### Effective electron mass, band gap and volume per atom across crystals of space group P3m1

The table lists 11 crystals of space group P3m1 with their effective electron mass, band gap and volume per atom. All values come from PBE calculations run in VASP 6.6.1.

| crystal | electron mass (mₑ) | band gap (eV) | volume per atom (Å³) |
|---|---|---|---|
| Ba2Ti3PbO9 | 1.98 | 2.562 | 13.31 |
| LaSc2BiO6 | 0.62 | 1.781 | 14.01 |
| La5LuO9 | 2.06 | 3.704 | 16.03 |
| Ga6AsP5 | 0.18 | 0.934 | 21.30 |
| ZrSi2GeO8 | 0.68 | 3.918 | 21.36 |
| Al2Ga3In3P8 | 0.12 | 0.807 | 22.88 |
| LaBiS3 | 0.56 | 1.638 | 26.54 |
| Mg3Cd3Te5Se | 0.12 | 1.158 | 34.10 |
| Rb3BiSbCl9 | 1.00 | 2.763 | 34.88 |
| MgPbTeSe | 0.39 | 0.860 | 37.60 |
| Ba2TeO | 0.35 | 1.334 | 40.43 |

The band gap and the effective electron mass tend to move together. A larger band gap usually comes with a larger effective electron mass. There can be exceptions. ZrSi2GeO8 and Ba2Ti3PbO9 break the pattern. The band gap of ZrSi2GeO8 is larger: 3.918 eV against 2.562 eV. But its effective electron mass is smaller: 0.68 mₑ against 1.98 mₑ.

Likewise for Mg3Cd3Te5Se compared with MgPbTeSe. The larger band gap belongs to Mg3Cd3Te5Se, with 1.158 eV against 0.860 eV. Its effective electron mass should then follow the tendency. Instead it is smaller, with 0.12 mₑ against 0.39 mₑ for MgPbTeSe. In the table, ZrSi2GeO8 has the largest band gap. That value is 3.918 eV. At the other end sits Al2Ga3In3P8, with 0.807 eV.